Each row gives electronic permittivity, maximum zone-centre phonon frequency without LO shift, mean nearest-neighbour distance and minimum direct gap for one of 8 crystals of two elements. The values come from PBEsol calculations in VASP.

| crystal | structure | electronic relative permittivity | max. phonon at Γ, no LO shift (cm⁻¹) | mean nearest-neighbour distance (Å) | minimum direct gap (eV) |
|---|---|---|---|---|---|
| SiO2 | P6_522 | 2.01 | 1239.4 | 1.6113 | 5.87 |
| MgCl2 | rutile | 3.07 | 316.0 | 2.4767 | 4.57 |
| Sc2O3 | P-3m1 | 5.20 | 558.4 | 2.0965 | 3.87 |
| ZrO2 | P4_2/mnm | 5.15 | 768.9 | 2.0982 | 3.59 |
| TiO2 | P3_221 | 3.66 | 975.2 | 1.8083 | 3.47 |
| MgS | wurtzite | 4.11 | 338.6 | 2.4444 | 3.31 |
| Ge3N4 | I-43d | 5.75 | 834.0 | 1.8476 | 1.92 |
| TiO2 | P4_2/mnm | 7.96 | 793.8 | 1.9444 | 1.83 |

In most cases, the crystal with the higher maximum zone-centre phonon frequency without LO shift has the smaller mean nearest-neighbour distance. An exception: ZrO2 has a higher maximum zone-centre phonon frequency without LO shift than Sc2O3 (768.9 cm⁻¹ against 558.4 cm⁻¹), yet its mean nearest-neighbour distance of 2.0982 Å is larger than the 2.0965 Å of Sc2O3. The highest maximum zone-centre phonon frequency without LO shift is found for SiO2, with 1239.4 cm⁻¹. The lowest is found for MgCl2, with 316.0 cm⁻¹. The 5 crystals that contain oxygen have a mean maximum zone-centre phonon frequency without LO shift of 867.1 cm⁻¹. The others have a mean of 496.2 cm⁻¹.